## Calculated band gap and volume per atom for crystals of space group R-3m

The following table gives the band gap and volume per atom for 11 crystals of space group R-3m. The values are results of SCAN+rVV10 calculations run in VASP 6.6.1. The mean atomic mass is obtained from the formula of each compound and is therefore not an outcome of the calculations.

| crystal | band gap (eV) | mean atomic mass (u) | volume per atom (Å³) |
|---|---|---|---|
| Sn2SeS3 | 1.0 | 68.8 | 24.14 |
| AlAgS2 | 2.0 | 49.7 | 19.25 |
| Al6C3N2 | 0.0 | 20.5 | 11.10 |
| CdCN2 | 2.7 | 38.1 | 13.07 |
| CoCl2 | 1.9 | 43.3 | 20.47 |
| Bi2Te2Se | 0.2 | 150.4 | 32.61 |
| Zr2V2C3N | 0.0 | 41.8 | 10.76 |
| Sb2Te3 | 0.0 | 125.3 | 32.29 |
| Bi2Te3 | 0.3 | 160.2 | 34.24 |
| LaCuO2 | 2.8 | 58.6 | 17.85 |
| YHfN2 | 0.0 | 73.9 | 12.68 |

Taken as a group, the 3 crystals that contain tellurium have a mean band gap of 0.2 eV, against 1.3 eV for the rest of the table. The band gap and the volume per atom do not appear to be related in any systematic way for these crystals.